# Calculated formation energy and band gap of crystals that contain oxygen

We used VASP with PBEsol to calculate the formation energy and band gap of 9 crystals that contain oxygen. The table shows the values. The column for mean atomic mass is derived from the formula alone.

```
crystal,formation energy (eV/atom),band gap (eV),mean atomic mass (u)
La5LuO9 (R3),-3.510,3.866,67.6
WPb2O5 (C2/m),-1.741,2.826,84.8
SrHf2PbO6 (P-6m2),-2.624,2.504,74.8
ScTiRuBiO6 (R3),-2.159,1.065,49.9
WSeO6 (Fm-3m),-1.189,0.593,44.9
MgNb2O6 (P2/c),-2.765,0.577,34.0
La2ScRuO6 (I4/m),-2.902,0.000,52.0
Sr3V2O7 (I4/mmm),-2.901,0.000,39.7
SrCaCu2O4 (P4/mmm),-1.845,0.000,39.8
```

In general, a higher mean atomic mass goes with a larger band gap, with some exceptions. Compare La2ScRuO6 and WSeO6. The mean atomic mass is 52.0 u for La2ScRuO6 and 44.9 u for WSeO6. The band gap of La2ScRuO6, 0.000 eV, is nevertheless smaller than that of WSeO6, 0.593 eV. SrCaCu2O4 and MgNb2O6 likewise depart from the trend. Of the two, SrCaCu2O4 has the higher mean atomic mass (39.8 u and 34.0 u). The band gap of SrCaCu2O4 (0.000 eV) is nonetheless smaller than that of MgNb2O6 (0.577 eV).